Films that contain nickel, calculated work function, density of states near the Fermi level, surface energy and mean nearest-neighbour distance

The table below lists the work function, density of states near the Fermi level, surface energy and mean nearest-neighbour distance of 8 films that contain nickel, as calculated with PBE in VASP.

\begin{tabular}{lrrrrrr}
\hline
crystal & crystal structure & film & work function (eV) & DOS within 0.2 eV of the Fermi level (states/eV per atom) & surface energy (J/m²) & mean nearest-neighbour distance (Å) \\
\hline
NiPdGe(100) & P4/nmm & 7.3 Å & 4.6 & 0.5 & 1.44 & 2.416 \\
InNi2Sb(100) & Pmn2\_1 & 7.6 Å & 4.4 & 0.5 & 1.01 & 2.526 \\
NiPtSi(110) & I-4m2 & 3.9 Å & 5.1 & 0.5 & 1.51 & 2.369 \\
NiIrSi2(100) & Pmn2\_1 & 3.5 Å & 4.6 & 0.7 & 1.79 & 2.245 \\
HfNi(001) & Cmcm & 10.2 Å & 4.0 & 0.8 & 1.98 & 2.585 \\
FeNi(110) & P4/mmm & 10.7 Å & 4.6 & 0.9 & 2.36 & 2.489 \\
TiNiSi(100) & P4/nmm & 5.4 Å & 4.2 & 1.0 & 2.34 & 2.391 \\
MnFeNi2(110) & P4mm & 3.5 Å & 4.5 & 1.2 & 2.07 & 2.424 \\
\hline
\end{tabular}

As a rule, the crystals with the higher surface energy are also those with the higher density of states near the Fermi level. An exception is found in FeNi(110) and MnFeNi2(110): FeNi(110) has the higher surface energy of the two (2.36 J/m² against 2.07 J/m²), yet its density of states near the Fermi level is lower than that of MnFeNi2(110) (0.9 states/eV per atom against 1.2 states/eV per atom). In this set, the surface energy is highest for FeNi(110) and lowest for InNi2Sb(100), with values of 2.36 J/m² and 1.01 J/m².